### Films with (010) faces, calculated ionisation energy, band gap and electron affinity

VASP calculations with r2SCAN+rVV10 gave the ionisation energy, band gap and electron affinity of the 8 films with (010) faces tabulated below. The crystal structures were relaxed beforehand with r2SCAN.

```
crystal         crystal structure              film  ionisation energy (eV)  band gap (eV)  electron affinity (eV)
ZrO2(010)                  P2_1/c             5.2 Å                     4.0           2.60                    1.39
BaAg2SnS4(010)               I222             3.6 Å                     6.0           2.37                    3.67
ZnHg2Te3(010)                Imm2             6.9 Å                     5.2           1.27                    3.95
GaIn2Sb3(010)                Imm2             6.8 Å                     4.7           0.20                    4.50
Si5Sn(010)                   Imm2  11.9 Å, H-capped                     4.4           0.78                    3.62
TiGeO4(010)                  Cmmm             9.6 Å                     7.8           1.13                    6.67
YScInN3(010)                 Imm2             9.4 Å                     4.0           1.64                    2.38
ZrGeO4(010)                  Cmmm            13.4 Å                     7.7           1.74                    5.94
```

- Crystals with a larger electron affinity mostly have a higher ionisation energy.
- GaIn2Sb3(010) and BaAg2SnS4(010) run against the tendency. GaIn2Sb3(010) has the larger electron affinity, 4.50 eV against 3.67 eV, yet the lower ionisation energy, 4.7 eV against 6.0 eV.
- Averaged over the 3 crystals that contain oxygen, the ionisation energy is 6.5 eV. Over the others it is 4.9 eV.
- The electron affinity of BaAg2SnS4(010) (3.67 eV) nearly matches that of Si5Sn(010) (3.62 eV), while the ionisation energy differs clearly, 6.0 eV against 4.4 eV.